r2SCAN+D3(BJ) calculations in VASP gave the Fermi velocity and density of states near the Fermi level listed here for 8 crystals that contain copper. These calculations used structures relaxed previously with PBEsol. Unlike the other columns, the mean atomic mass followed directly from the formula.

```
crystal	structure	mean Fermi velocity (×10⁵ m/s)	DOS within 0.2 eV of the Fermi level (states/eV per atom)	mean atomic mass (u)
CuHgO2	P3m1	1.95	0.77	74.03
ZnCuO2	P3m1	2.26	0.63	40.23
LaCu2	P6/mmm	5.69	0.58	88.67
CuO	P4_2/mmc	3.00	0.55	39.77
In2CuSn	C2/m	11.71	0.37	102.97
CuAgAuSn	P3m1	9.64	0.37	121.77
Al2Cu	I4/mmm	11.73	0.35	39.17
AlCuAg2	I-4m2	10.71	0.30	76.57
```

- Where the density of states near the Fermi level was higher, the Fermi velocity was mostly lower.
- The comparison of LaCu2 with CuO ran the other way. With 0.58 states/eV per atom against 0.55 states/eV per atom, LaCu2 had the higher density of states near the Fermi level, yet its Fermi velocity of 5.69 ×10⁵ m/s was higher than the 3.00 ×10⁵ m/s of CuO.
- A mean Fermi velocity of 2.40 ×10⁵ m/s was found for the 3 crystals that contain oxygen, and of 9.90 ×10⁵ m/s for the others.
- The Fermi velocity ranged from 1.95 ×10⁵ m/s for CuHgO2 to 11.73 ×10⁵ m/s for Al2Cu.